Results: elastic constant C11, elastic constant C12, elastic constant C33 and elastic constant C13 for crystals of space group P4/mmm

The table below lists the elastic constant C11, elastic constant C12, elastic constant C33 and elastic constant C13 of 8 crystals of space group P4/mmm, which I calculated with PET-OMAD-S in UPET.

```
crystal    C11 (GPa)  C12 (GPa)  C33 (GPa)  C13 (GPa)
InAg6Sn          120      95.00      120.0         96
Hf3TiN4          457     211.49      542.6         88
Al5AuW2          233     173.95      277.9         86
Zn4HgAs3          82      15.50       47.9         29
Sc6InB2Sb        188      28.52      189.0         28
LiAuSe            19      41.51      246.6         21
CsSn2PCl6         63       4.94       55.9         12
Ca6SbPCl6         92      11.65       92.2         12
```

Of all entries, Hf3TiN4 comes out with the highest elastic constant C33 (542.6 GPa). The lowest elastic constant C33 is that of Zn4HgAs3, at 47.9 GPa. On the whole, the elastic constant C33 is higher where the elastic constant C12 is higher. I note InAg6Sn against Sc6InB2Sb as an exception: the elastic constant C12 is 95.00 GPa vs. 28.52 GPa, so the elastic constant C12 of InAg6Sn is higher, while its elastic constant C33, 120.0 GPa, is lower than the 189.0 GPa I get for Sc6InB2Sb.